### Table of volume per atom, elastic constant C11 and elastic constant C12 for crystals that contain zirconium

What follows are calculated volume per atom, elastic constant C11 and elastic constant C12 for 11 crystals that contain zirconium. I did the calculations in the unnamed code at the HSE06 level.

| crystal | volume per atom (Å³) | C11 (GPa) | C12 (GPa) |
|---|---|---|---|
| ZrTiAg (P4/nmm) | 19.150 | 148.8 | 109.6 |
| Zr2N2O (I4/mmm) | 17.608 | 199.6 | 134.6 |
| Zr3Al3Cu2Pd (P-62m) | 16.936 | 217.7 | 80.7 |
| Zr3Al3NiCu2 (P-62m) | 16.316 | 221.3 | 81.0 |
| ZrV2 (cubic Laves) | 16.124 | 131.8 | 161.9 |
| ZrCo2Si2 (I4/mmm) | 13.111 | 366.7 | 129.5 |
| Sr2ZrPdO6 (Fm-3m) | 12.857 | 367.3 | 83.3 |
| MgZrN2 (P3m1) | 12.589 | 351.2 | 133.0 |
| ZrZnN2 (P3m1) | 12.245 | 372.5 | 138.8 |
| Zr3HfCN3 (Pm-3m) | 12.036 | 564.1 | 122.3 |
| ZrV3C4 (Pm-3m) | 9.767 | 611.8 | 141.2 |

I see a general trend: a larger volume per atom usually comes with a lower elastic constant C11. I'd point out Zr2N2O and ZrV2 as a counterexample. Zr2N2O has a volume per atom of 17.608 Å³ and ZrV2 one of 16.124 Å³, while their elastic constants C11 are 199.6 GPa and 131.8 GPa, so the elastic constant C11 of Zr2N2O is higher. The spread in volume per atom is set by ZrTiAg, at 19.150 Å³, and ZrV3C4, at 9.767 Å³.